Here we give the minimum direct gap and volume per atom for 9 crystals that contain molybdenum. These are calculated values, obtained with optB88-vdW in CP2K 2026.2. The mean atomic mass depends only on the formula, so it is not a result of the calculations.

| crystal | structure | mean atomic mass (u) | minimum direct gap (eV) | volume per atom (Å³) |
|---|---|---|---|---|
| MoPb2O5 | C2/m | 74 | 2.95 | 18.18 |
| WMoS4 | P-3m1 | 68 | 1.43 | 18.27 |
| Mo2SeS3 | P2_1/m | 61 | 1.39 | 19.35 |
| MoSe2 | R3m | 85 | 1.38 | 21.53 |
| MoTeS | P6_3mc | 85 | 1.28 | 22.12 |
| MoTeS | R3m | 85 | 1.27 | 22.27 |
| WMoSe4 | Pmmn | 99 | 1.19 | 21.57 |
| WMoTe4 | P-6m2 | 132 | 0.82 | 27.26 |
| WMo3Te8 | P-6m2 | 124 | 0.81 | 27.26 |

Sorting the table by minimum direct gap shows the volume per atom mostly decreasing as the minimum direct gap increases. The trend has exceptions. MoTeS (P6_3mc) has a larger minimum direct gap than WMoSe4 (1.28 eV against 1.19 eV), yet its volume per atom, 22.12 Å³, is larger than that of WMoSe4, 21.57 Å³. For the other crystals the mean minimum direct gap is 1.67 eV, whereas the 4 crystals that contain tellurium average 1.04 eV.